Using VASP at the r2SCAN+D4 level, the layer spacing, mean nearest-neighbour distance and band gap were worked out for 8 sheets that contain tellurium, as the table shows.

| crystal | form | layer spacing (Å) | mean nearest-neighbour distance (Å) | band gap (eV) |
|---|---|---|---|---|
| Bi2Sb2Te3Se3 | 2 layers | 10.108 | 2.8964 | 0.60 |
| BiTeI | 2 layers | 7.120 | 3.1189 | 1.45 |
| Bi2Te3 | 2 layers | 10.568 | 3.1000 | 0.91 |
| In2Te3 | 3 layers | 9.840 | 2.9292 | 0.00 |
| Sb2TeSeS | 2 layers | 9.829 | 2.8560 | 0.37 |
| BiSbTe3 | 3 layers | 10.483 | 3.0604 | 0.62 |
| InTe | turned 180°, Te over Te | 9.849 | 2.8166 | 1.62 |
| Sb2TeSe2 | 2 layers | 9.909 | 2.8737 | 0.77 |

The band gap ranged from 0.00 eV for In2Te3 to 1.62 eV for InTe. No clear link between the mean nearest-neighbour distance and the band gap emerged from these values.